## Values of elastic constants C12 for crystals of space group Fm-3m

We calculated the elastic constants C12 of 17 crystals of space group Fm-3m with PET-OMat-S, using UPET 0.3.1, and collected the results in this table. Unlike the other columns, the mean atomic mass is simply worked out from each formula.

```
crystal    C12 (GPa)  mean atomic mass (u)
Ba2YNbO6        69.1                  55.2
Zn6Mo           64.4                  69.7
TiNiF6          32.3                  27.6
Sr2PdWO6        71.8                  56.1
Rb2KScF6        12.7                  36.9
Sr2RuBiO6       57.7                  58.1
TiMo3          172.2                  83.9
CoSnF6          26.2                  36.5
CaSc2GeO6       60.4                  29.9
FeCoNi6        131.8                  58.4
Co7Ni          134.7                  58.9
BaSrMn2O6       68.7                  43.1
Ba2MnTeO6       84.2                  55.3
CoWPb2O6       116.2                  75.3
TiCu3           52.3                  59.6
GaRu3          217.9                  93.2
Sr2GaSbO6       99.0                  46.3
```

At 217.9 GPa, the elastic constant C12 of GaRu3 is the highest elastic constant C12 here. The lowest elastic constant C12 is that of Rb2KScF6, at 12.7 GPa. On the whole, a higher mean atomic mass goes along with a higher elastic constant C12 in this table. Not every pair fits. The mean atomic mass of TiCu3 is higher than that of Sr2GaSbO6 (59.6 u against 46.3 u), and still the elastic constant C12 of TiCu3 is lower (52.3 GPa against 99.0 GPa).